Distance to the site's neighbours, substitution energy and change in volume per atom of hafnium-doped crystals

Below are the distance to the site's neighbours, substitution energy and change in volume per atom of 15 hafnium-doped crystals. They were calculated with MACE-MPA-0. The program was MACE 0.3.16.

| crystal | crystal structure | defect | mean distance to neighbours (Å) | substitution energy (eV) | change in volume (%) |
|---|---|---|---|---|---|
| ZnO | wurtzite | Hf-doped, cell of 36 atoms | 1.9735 | -2.619 | 2.77 |
| Ge3N4 | I-43d | Hf-doped, cell of 28 atoms | 2.0397 | -3.024 | 2.46 |
| TiO2 | I4_1/amd | Hf-doped, cell of 30 atoms | 2.0631 | -1.445 | 1.97 |
| Ta2NbN3 | P3 | Hf-doped, cell of 36 atoms | 2.0738 | -1.115 | 0.82 |
| LaLuF6 | P2/m | Hf-doped, cell of 32 atoms | 2.1547 | 1.393 | -3.41 |
| ZrTiTaN3 | P3m1 | Hf-doped, cell of 24 atoms | 2.2087 | -1.641 | 0.81 |
| Ta3Nb2VC3 | P3m1 | Hf-doped, cell of 36 atoms | 2.2365 | -0.198 | 0.64 |
| ZrTa2C3 | P-3m1 | Hf-doped, cell of 24 atoms | 2.3030 | -0.280 | -0.40 |
| TaW2Si6 | C2/m | Hf-doped, cell of 27 atoms | 2.6942 | 0.256 | 1.65 |
| ZrSe | NiAs type | Hf-doped, cell of 36 atoms | 2.7359 | 0.420 | -0.22 |
| ZnTe | zinc blende | Hf-doped, cell of 32 atoms | 2.7567 | 1.010 | 1.03 |
| TiTaSi2 | Immm | Hf-doped, cell of 32 atoms | 2.8740 | 0.309 | 1.23 |
| TiAg | P4/nmm | Hf-doped, cell of 32 atoms | 2.9356 | 0.007 | 0.88 |
| Li | bcc | Hf-doped, cell of 54 atoms | 3.0220 | 2.126 | -0.19 |
| Zr2Si | I4/mcm | Hf-doped, cell of 24 atoms | 3.2034 | 0.044 | -0.24 |

No crystal in the table has a substitution energy above that of Hf-doped Li, which is 2.126 eV. None has a substitution energy below that of Hf-doped Ge3N4, which is -3.024 eV. Where the substitution energy is higher, the distance to the site's neighbours is usually larger too. Hf-doped LaLuF6 and Hf-doped TiAg form an exception. Hf-doped LaLuF6 has the higher substitution energy of the two, with 1.393 eV against 0.007 eV. Its distance to the site's neighbours, however, is smaller, with 2.1547 Å against 2.9356 Å. The mean substitution energy is -1.927 eV for the 3 crystals that contain nitrogen. It is 0.085 eV for all other crystals. All defects here carry no charge. The energies refer to exchanging atoms with the pure elements.